### Band gap and effective electron mass of crystals of space group P3m1

Listed are 6 crystals of space group P3m1 and their band gap and effective electron mass. The calculations used PBE and were carried out in CP2K. The structures come from an earlier relaxation with PBEsol. The mean atomic mass comes from the formula alone, not from the calculations.

| crystal | mean atomic mass (u) | band gap (eV) | electron mass (mₑ) |
|---|---|---|---|
| MgCd4Hg3Se4S4 | 94.99 | 0.370 | 0.1 |
| ScGaInN3 | 45.25 | 1.601 | 0.4 |
| SiPbC2 | 64.83 | 0.771 | 0.4 |
| TiSiSn2O8 | 36.78 | 2.907 | 0.7 |
| ScAl5N6 | 21.99 | 3.071 | 1.0 |
| ZrSi2SnO8 | 32.84 | 3.103 | 1.2 |

The band gap is largest for ZrSi2SnO8, at 3.103 eV, and smallest for MgCd4Hg3Se4S4, at 0.370 eV. Where the effective electron mass is larger, the band gap is mostly larger too. Band gaps calculated with PBE are usually smaller than measured ones.